Computed static permittivity, refractive index and elastic constant C12 of selected crystals that contain hafnium

We computed the static permittivity, refractive index and elastic constant C12 of 6 crystals that contain hafnium with r2SCAN in the unnamed plane-wave code. The values are listed below.

\begin{tabular}{lrrrr}
\hline
crystal & structure & static relative permittivity & long-wavelength refractive index & C12 (GPa) \\
\hline
Hf2SN2 & P6\_3/mmc & 20.00 & 2.82 & 164.66 \\
Hf3N4 & I-43d & 40.94 & 3.17 & 139.25 \\
HfPtSi & half-Heusler & 17.85 & 3.75 & 137.55 \\
Sr2HfGeO6 & Fm-3m & 25.93 & 2.00 & 111.37 \\
HfSO & P2\_13 & 15.37 & 2.56 & 108.99 \\
HfSiC2 & P3m1 & 15.14 & 3.18 & 97.73 \\
\hline
\end{tabular}

In most cases, a higher elastic constant C12 goes together with a higher static permittivity. Hf2SN2 is an exception to this trend: its elastic constant C12 is higher than that of Hf3N4 (164.66 GPa against 139.25 GPa), yet its static permittivity is lower (20.00 against 40.94). The highest elastic constant C12 in the table belongs to Hf2SN2, with 164.66 GPa, and the lowest elastic constant C12 to HfSiC2, with 97.73 GPa.